## Crystals that contain antimony: minimum direct gaps

We calculated the minimum direct gaps of 12 crystals that contain antimony. The method was PBEsol0, and the program was PySCF. The geometries used here come from an earlier relaxation with r2SCAN. The mean atomic mass is given for reference. It is obtained from the formula, not from the calculations.

<table>
<tr><th>crystal</th><th>structure</th><th>mean atomic mass (u)</th><th>minimum direct gap (eV)</th></tr>
<tr><td>Al3InSbP3</td><td>Pmm2</td><td>51.3</td><td>2.17</td></tr>
<tr><td>Li2CuSb</td><td>F-43m</td><td>49.8</td><td>2.14</td></tr>
<tr><td>B4SbAsP2</td><td>Pmm2</td><td>37.7</td><td>2.14</td></tr>
<tr><td>Al4SbAs3</td><td>P-43m</td><td>56.8</td><td>2.02</td></tr>
<tr><td>Al3Sb2As</td><td>P3m1</td><td>66.6</td><td>1.65</td></tr>
<tr><td>AlIn2SbP2</td><td>I-4m2</td><td>73.4</td><td>1.62</td></tr>
<tr><td>AlIn2SbP2</td><td>Imm2</td><td>73.4</td><td>1.51</td></tr>
<tr><td>Ga4SbAs3</td><td>P-43m</td><td>78.2</td><td>1.35</td></tr>
<tr><td>Li2AgSb</td><td>F-43m</td><td>60.9</td><td>1.20</td></tr>
<tr><td>AlIn2SbAs2</td><td>I-4m2</td><td>88.0</td><td>1.15</td></tr>
<tr><td>AlIn3Sb2As2</td><td>C2</td><td>95.6</td><td>1.14</td></tr>
<tr><td>AlIn2SbAs2</td><td>Imm2</td><td>88.0</td><td>1.10</td></tr>
</table>

Of all crystals listed, Al3InSbP3 has the largest minimum direct gap (2.17 eV). AlIn2SbAs2 (Imm2) has the smallest minimum direct gap (1.10 eV). Minimum direct gap and mean atomic mass tend to move in opposite directions. Where the minimum direct gap is larger, the mean atomic mass is usually lower. Compare AlIn2SbP2 (I-4m2) with Li2AgSb. The minimum direct gap is 1.62 eV for AlIn2SbP2 (I-4m2) and 1.20 eV for Li2AgSb. The mean atomic mass, however, is 73.4 u for AlIn2SbP2 (I-4m2) and 60.9 u for Li2AgSb, so that of AlIn2SbP2 (I-4m2) is higher.